## Crystals that contain molybdenum: computed density and mean nearest-neighbour distance

Collected here are the density and mean nearest-neighbour distance of 12 crystals that contain molybdenum, as obtained from PBEsol calculations in VASP. The mean atomic mass in the table is not a result of the calculations but follows from the formula.

| crystal | structure | density (g/cm³) | mean nearest-neighbour distance (Å) | mean atomic mass (u) |
|---|---|---|---|---|
| Nb3MoO8 | C222 | 6.09 | 1.9835 | 41.9 |
| NbMo3Si3Ge | Pm | 7.39 | 2.5151 | 67.2 |
| MoP | Pnma | 7.43 | 2.4485 | 63.5 |
| Ir2WMoO10 | Cm | 7.53 | 1.8862 | 58.9 |
| Al2Co3Mo | P4/mmm | 7.77 | 2.4556 | 54.5 |
| TaNbMo2P4 | Pmm2 | 8.26 | 2.4700 | 73.7 |
| InFeMo | I4mm | 9.67 | 2.5668 | 88.9 |
| TaMo2SbN2 | P4mm | 10.91 | 2.2474 | 87.1 |
| Hf2Mo3N5 | I4/mmm | 11.26 | 2.1329 | 71.5 |
| W3Mo2N5 | P-6m2 | 13.46 | 2.1647 | 81.3 |
| W2Mo3 | R-3m | 13.70 | 2.6915 | 131.1 |
| ReW2Mo | Ama2 | 17.40 | 2.5637 | 162.5 |

ReW2Mo has the highest density in the table, 17.40 g/cm³, and Nb3MoO8 the lowest density, 6.09 g/cm³. In most cases, a crystal with a higher mean atomic mass also has a higher density. Compared with Al2Co3Mo, NbMo3Si3Ge has the higher mean atomic mass (67.2 u against 54.5 u). Even so, its density is lower: 7.39 g/cm³ against 7.77 g/cm³. Density equals mean atomic mass over volume per atom. For NbMo3Si3Ge, the volume per atom is 15.095 Å³, compared with 11.633 Å³ for Al2Co3Mo, and this outweighs the heavier atoms, so NbMo3Si3Ge is less dense. Further, the density of InFeMo (9.67 g/cm³) is lower than that of Hf2Mo3N5 (11.26 g/cm³), even though InFeMo has the higher mean atomic mass of the two, with 88.9 u against 71.5 u. In the comparison of InFeMo and Hf2Mo3N5, the heavier atoms belong to InFeMo, yet the lower density does too. Its atoms take up more room (15.257 Å³ against 10.540 Å³), and that accounts for the difference.